### Calculated distance to the site's neighbours, substitution energy and change in volume per atom of arsenic-doped crystals

The following table gives calculated values for 8 arsenic-doped crystals. The distance to the site's neighbours, substitution energy and change in volume per atom were computed with PBE+D3(BJ), and all runs were performed with Quantum ESPRESSO.

| crystal | crystal structure | defect | mean distance to neighbours (Å) | substitution energy (eV) | change in volume (%) |
|---|---|---|---|---|---|
| Pb2Se2C | I-4m2 | As-doped, cell of 25 atoms | 2.794 | −2.6 | 3.55 |
| BiSb3Te5S | R3m | As-doped, cell of 40 atoms | 2.781 | 0.7 | −1.44 |
| BiSb3Te3Se3 | R3m | As-doped, cell of 30 atoms | 2.788 | 0.9 | −1.10 |
| GaIn3Te2Se2 | P3m1 | As-doped, cell of 32 atoms | 2.523 | 1.0 | −1.23 |
| Sn2SeS3 | P3m1 | As-doped, cell of 24 atoms | 2.729 | 1.5 | −0.32 |
| CuBiSCl2 | Cmcm | As-doped, cell of 30 atoms | 2.332 | 1.6 | 1.16 |
| In2SeS | Pm | As-doped, cell of 32 atoms | 2.610 | 1.8 | 0.21 |
| SbSBr | Pnma | As-doped, cell of 24 atoms | 2.729 | 1.9 | 0.58 |

The highest substitution energy in the table belongs to As-doped SbSBr (1.9 eV), the lowest to As-doped Pb2Se2C (−2.6 eV). On the whole, substitution energy and distance to the site's neighbours move in opposite directions across the table, although individual crystals depart from this.

As-doped SbSBr and As-doped GaIn3Te2Se2 form an exception: the higher substitution energy belongs to As-doped SbSBr (1.9 eV, compared with 1.0 eV), whereas its distance to the site's neighbours (2.729 Å) is larger than that of As-doped GaIn3Te2Se2 (2.523 Å). Taking separately the 5 crystals that contain sulfur, one obtains a mean substitution energy of 1.5 eV. The other crystals give a mean of −0.2 eV.

The defects are neutral, and their energies refer to atoms exchanged with the pure elements.